For 7 crystals of space group I4/mmm that contain nitrogen, the minimum direct gap, volume per atom and effective electron mass were calculated at the r2SCAN level using VASP. The results are collected in the following table.

| crystal | minimum direct gap (eV) | volume per atom (Å³) | electron mass (mₑ) |
|---|---|---|---|
| Li2GeN2 | 2.59 | 14.45 | 0.456 |
| Li2CN2 | 4.07 | 11.60 | 0.725 |
| Li2SiN2 | 2.07 | 13.72 | 0.381 |
| Sr2ZnN2 | 1.10 | 19.07 | 0.358 |
| Al2GaN3 | 4.20 | 8.64 | 0.494 |
| KCu2BN2 | 0.97 | 12.02 | 0.477 |
| Sc4InN5 | 0.61 | 11.73 | 0.280 |

The minimum direct gap ranges from 0.61 eV for Sc4InN5 to 4.20 eV for Al2GaN3. Crystals with a larger minimum direct gap tend to have a larger effective electron mass as well. An exception: Li2SiN2 has a larger minimum direct gap than KCu2BN2 (2.07 eV and 0.97 eV), but the effective electron mass of Li2SiN2, 0.381 mₑ, is smaller than that of KCu2BN2, 0.477 mₑ. In the series Li2CN2 4.07 eV, Li2SiN2 2.07 eV, Li2GeN2 2.59 eV, one element moves down a group of the periodic table, but the minimum direct gap does not change in one direction throughout.